## The maximum zone-centre phonon frequency without LO shift and birefringence of crystals of space group I-4 that contain selenium as calculated

The table below lists the maximum zone-centre phonon frequency without LO shift and birefringence of 8 crystals of space group I-4 that contain selenium, as I calculated them with PBEsol in VASP.

```
crystal,"max. phonon at Γ, no LO shift (cm⁻¹)","birefringence, extraordinary less ordinary index"
MgAlGaSe4,364,0.06
BeSeO4,866,0.03
ZnAlGaSe4,366,0.03
ZnAl2Se4,373,0.01
Zn4BeSe5,474,0.00
Mg5Te4Se,279,0.00
Al2CdSe4,371,-0.02
CaAl2Se4,384,-0.11
```

In this table the highest birefringence belongs to MgAlGaSe4, with 0.06, and the lowest birefringence to CaAl2Se4, with -0.11. Sorting the crystals by maximum zone-centre phonon frequency without LO shift does not bring their birefringence into any recognisable order. The birefringence of MgAlGaSe4 is 0.06 and that of Al2CdSe4 is -0.02, although the maximum zone-centre phonon frequency without LO shift of the two hardly differs (364 cm⁻¹ and 371 cm⁻¹).